**Table of volume per atom, minimum optical phonon frequency and maximum zone-centre phonon frequency without LO shift for crystals that contain germanium**

This table covers volume per atom, minimum optical phonon frequency and maximum zone-centre phonon frequency without LO shift for 15 crystals that contain germanium. The numbers come from calculations. They were run in SevenNet with SevenNet-l3i5.

```
crystal             volume per atom (Å³)  min. optical phonon at Γ (cm⁻¹)  max. phonon at Γ, no LO shift (cm⁻¹)
Al2SiGeO7 (Cm)                     10.75                            -40.5                                  1079
LaTaGe2O6 (P4/mmm)                 15.69                           -242.4                                   781
RuGe3O8 (Immm)                     10.08                            137.9                                   765
Mg2Ge3O8 (P6_3mc)                  10.69                             83.5                                   733
Hf3Ge3N8 (R-3m)                    11.92                            -32.8                                   714
ZrGeO4 (P4/mmm)                    10.51                           -325.6                                   656
CsRbGeF6 (P3m1)                    18.90                             54.8                                   552
K2Ge2CS (P3m1)                     21.49                             48.8                                   528
HfTiSi3Ge (C2)                     15.56                            110.8                                   385
Ni5Pt3Si5Ge3 (Pm)                  13.90                             47.2                                   382
Pt4Si3Ge (Pm)                      15.87                            -33.9                                   376
PtIrSiGe (Pm)                      15.76                             35.3                                   362
IrGe (C2/m)                        16.21                             55.5                                   256
ThNi2Ge2 (I4/mmm)                  17.02                            -39.6                                   229
Ge3Sb4 (P31c)                      31.85                             19.4                                   185
```

Compare the volume per atom with the maximum zone-centre phonon frequency without LO shift. Crystals with a larger volume per atom mostly have a lower maximum zone-centre phonon frequency without LO shift. This is a tendency, not a rule. Not every pair fits. LaTaGe2O6 has the larger volume per atom, 15.69 Å³ compared with 10.51 Å³ for ZrGeO4. Its maximum zone-centre phonon frequency without LO shift, 781 cm⁻¹, is higher than the 656 cm⁻¹ of ZrGeO4. 5 of the crystals contain oxygen. Their mean volume per atom is 11.54 Å³. For the others it is 17.85 Å³. Among these crystals, Ge3Sb4 has the largest volume per atom. RuGe3O8 has the smallest one. The volume per atom of LaTaGe2O6 is 15.69 Å³. The volume per atom of Pt4Si3Ge is 15.87 Å³, nearly the same. The maximum zone-centre phonon frequency without LO shift is 781 cm⁻¹ for LaTaGe2O6 and 376 cm⁻¹ for Pt4Si3Ge. This table has a convention worth knowing. Imaginary frequencies appear as negative values. When one shows up, the structure is not stable in this form.